The table lists the calculated elastic constant C11 and Debye temperature of 11 crystals that contain aluminium, obtained at the PET-OMat-S+D3(BJ) level with UPET.

| crystal | structure | C11 (GPa) | elastic Debye temperature (K) |
|---|---|---|---|
| InAlSb2 | P3m1 | 76.5 | 211.43 |
| AlGaCu2Te4 | I-4 | 75.4 | 226.34 |
| Al2InSbAs2 | I-4m2 | 107.3 | 284.35 |
| Al2GaSbAs2 | P3m1 | 111.8 | 317.04 |
| Al7Sb3As4 | R3m | 110.7 | 323.60 |
| AlGa4As5 | I-4 | 112.7 | 330.44 |
| AlGaIn2P4 | P-4m2 | 131.7 | 350.58 |
| AlAs | Pa-3 | 121.2 | 370.06 |
| AlAs | zinc blende | 108.4 | 381.65 |
| Al3As2P | P3m1 | 140.7 | 418.30 |
| Al4SeC2S | I-4 | 174.2 | 600.90 |

No crystal in the table exceeded the Debye temperature of Al4SeC2S, which came to 600.90 K, and none fell below the 211.43 K of InAlSb2. The Debye temperature and the elastic constant C11 tended to go up together in this table. The tendency did not hold for AlAs (zinc blende) and AlGa4As5. Although AlAs (zinc blende) had the higher Debye temperature, 381.65 K against 330.44 K, its elastic constant C11 was lower (108.4 GPa against 112.7 GPa). The mean Debye temperature was 284.11 K for the 4 crystals that contain antimony and 382.61 K for the remainder.